Calculated values of maximum shift of a host atom and defect formation energy are given below for 14 aluminium vacancies. All calculations were performed with SevenNet-0 in SevenNet 0.13.0.

| crystal | crystal structure | defect | max. shift of a host atom (Å) | defect formation energy (eV) |
|---|---|---|---|---|
| Al2SeS | – | Al vacancy (next to 1 Al and 3 Se), sheet, cell of 35 atoms | 0.9 | 1.642 |
| Al3In | I4/mmm | Al vacancy (site 1 of 2), cell of 35 atoms | 0.6 | -0.060 |
| Al5Cu3 | Pmm2 | Al vacancy (site 2 of 4), cell of 31 atoms | 0.6 | -0.209 |
| Al2In3P5 | R3m | Al vacancy (site 2 of 2), cell of 29 atoms | 0.5 | 3.627 |
| AlInAsP | Cm | Al vacancy (next to 1 As and 3 P), cell of 35 atoms | 0.4 | 2.977 |
| Al4GaAsP4 | Cm | Al vacancy (site 4 of 4), cell of 29 atoms | 0.4 | 3.083 |
| Al3GaO6 | R3 | Al vacancy (site 3 of 3), cell of 39 atoms | 0.3 | 11.393 |
| Al5BN6 | R3 | Al vacancy (site 2 of 3), cell of 47 atoms | 0.3 | 8.481 |
| VAl3 | I4/mmm | Al vacancy (site 2 of 2), cell of 35 atoms | 0.3 | 1.000 |
| AlFe3N4 | R3m | Al vacancy, cell of 31 atoms | 0.2 | 3.848 |
| Al3Pt2 | P-3m1 | Al vacancy (11-fold site), cell of 29 atoms | 0.1 | -0.018 |
| TiAl2 | I4_1/amd | Al vacancy (next to 6 Al and 6 Ti), cell of 23 atoms | 0.1 | 1.239 |
| HfAl3 | I4/mmm | Al vacancy (site 1 of 3), cell of 31 atoms | 0.1 | 1.541 |
| HfNb3Al2C2 | P3m1 | Al vacancy (next to 6 Al and 6 Nb), cell of 31 atoms | 0.0 | 2.334 |

No consistent tendency links the maximum shift of a host atom to the defect formation energy among the listed crystals. The highest defect formation energy in the table is found for the Al vacancy in Al3GaO6 (11.393 eV), the lowest for the Al vacancy in Al5Cu3 (-0.209 eV). Defect energies are given for neutral defects, with atoms exchanged with the pure elements.